Maximum shift of a host atom, density of states near the Fermi level and outward shift of the neighbours in point defects in crystals that contain arsenic

Below are maximum shift of a host atom, density of states near the Fermi level and outward shift of the neighbours for 17 point defects in crystals that contain arsenic. All values come from PBE calculations run in the unnamed code.

```
crystal        crystal structure                                                                     defect  max. shift of a host atom (Å)  DOS within 0.4 eV of the Fermi level (states/eV per atom)  mean outward shift of neighbours (Å)
Al3In3Sb2AsP3               Pmm2                 In-on-Al antisite (next to 3 P and 1 Sb), cell of 48 atoms                           0.17                                                       0.04                                  0.15
Al3AsN2                     Imm2                                               As vacancy, cell of 29 atoms                           0.37                                                       0.11                                 -0.15
Ga2AsN                        Cm                                  N vacancy (site 1 of 4), cell of 31 atoms                           0.83                                                       0.13                                  0.12
Al2Ga2AsN3                    Cm                                 Al vacancy (next to 4 N), cell of 31 atoms                           0.88                                                       0.20                                  0.46
LaOs4As12                   Im-3                                               Os vacancy, cell of 33 atoms                           0.04                                                       0.23                                 -0.03
Al5GaAs6                    C2/m                          Ga-on-Al antisite (site 3 of 3), cell of 36 atoms                           0.05                                                       0.29                                  0.03
Nb2AsP                      Imm2  P-on-As antisite, +2% biaxial strain in the (001) plane, cell of 36 atoms                           0.05                                                       0.29                                 -0.05
LaAs                   rock salt                                               As vacancy, cell of 31 atoms                           0.09                                                       0.30                                  0.09
Zr2As3P                       Pm                                  P vacancy (7-fold site), cell of 23 atoms                           0.11                                                       0.32                                  0.03
Mg2Sn2As3                    R3m                                 Sn vacancy (3-fold site), cell of 27 atoms                           1.40                                                       0.35                                 -0.22
Al2AsP                      R-3m                                               Al vacancy, cell of 51 atoms                           0.14                                                       0.36                                  0.08
TaNb3AsP3                     Cm                                  P vacancy (site 3 of 3), cell of 23 atoms                           0.04                                                       0.43                                  0.02
In6Sb2As3P                  P3m1                                 As vacancy (site 1 of 3), cell of 35 atoms                           0.26                                                       0.45                                  0.23
Sc2Ta2GaAs                  F222                                               As vacancy, cell of 35 atoms                           0.08                                                       0.58                                 -0.03
Ca3VAs2C                   P-6m2                                                V vacancy, cell of 27 atoms                           0.36                                                       0.60                                  0.36
MnCuAs                      Pnma                                        Cu-on-As antisite, cell of 24 atoms                           0.33                                                       0.61                                 -0.08
CoAs                        Pnma                                        Co-on-As antisite, cell of 32 atoms                           0.14                                                       0.64                                  0.06
```

No consistent trend connects the outward shifts of the neighbours to the maximum shifts of a host atom in this set. The Al vacancy in Al2Ga2AsN3 has the largest outward shift of the neighbours in the table (0.46 Å), and the Sn vacancy in Mg2Sn2As3 has the smallest outward shift of the neighbours (-0.22 Å).